# Titanium vacancies compared by density of states near the Fermi level, maximum shift of a host atom and defect formation energy

Here we compare 9 titanium vacancies. For each one the table gives the density of states near the Fermi level, maximum shift of a host atom and defect formation energy. The values come from r2SCAN calculations in the unnamed plane-wave code.

| crystal | crystal structure | defect | DOS within 0.4 eV of the Fermi level (states/eV per atom) | max. shift of a host atom (Å) | defect formation energy (eV) |
|---|---|---|---|---|---|
| HfTi2WO8 | Cmm2 | Ti vacancy (site 1 of 2), cell of 23 atoms | 0.00 | 0.348 | 4.8 |
| Ti3WSi3Ge | Pm | Ti vacancy (next to 2 Ge, 4 Si and 6 Ti), cell of 31 atoms | 0.60 | 0.200 | 2.7 |
| TiAlPt2 | P4/mmm | Ti vacancy, −1% biaxial strain in the (001) plane, cell of 47 atoms | 0.57 | 0.185 | 1.7 |
| TiNbCN | C2/m | Ti vacancy, cell of 31 atoms | 0.30 | 0.164 | 4.3 |
| TiSi | Cmmm | Ti vacancy, cell of 31 atoms | 0.59 | 0.133 | 0.5 |
| ZrHf3Ti2N6 | C2/m | Ti vacancy, cell of 23 atoms | 0.29 | 0.118 | 2.5 |
| Zr2Ti3N5 | R-3m | Ti vacancy (site 1 of 2), cell of 39 atoms | 0.35 | 0.113 | 3.6 |
| Ti6CN5 | C2/m | Ti vacancy (next to 2 C and 4 N), cell of 23 atoms | 0.32 | 0.094 | 4.6 |
| ZrTi2Ga4 | I4/mmm | Ti vacancy, cell of 27 atoms | 0.61 | 0.078 | 2.2 |

The Ti vacancy in HfTi2WO8 has the highest defect formation energy in the table, at 4.8 eV. The Ti vacancy in TiSi has the lowest, at 0.5 eV. The defect formation energy and the density of states near the Fermi level tend to move in opposite directions. A higher defect formation energy usually goes with a lower density of states near the Fermi level. An exception is the Ti vacancy in Ti3WSi3Ge against the Ti vacancy in TiAlPt2: the Ti vacancy in Ti3WSi3Ge has the higher defect formation energy of the two (2.7 eV against 1.7 eV), yet its density of states near the Fermi level of 0.60 states/eV per atom is higher than that of the Ti vacancy in TiAlPt2 (0.57 states/eV per atom).

The defects are neutral. Their energies are for atoms exchanged with the pure elements.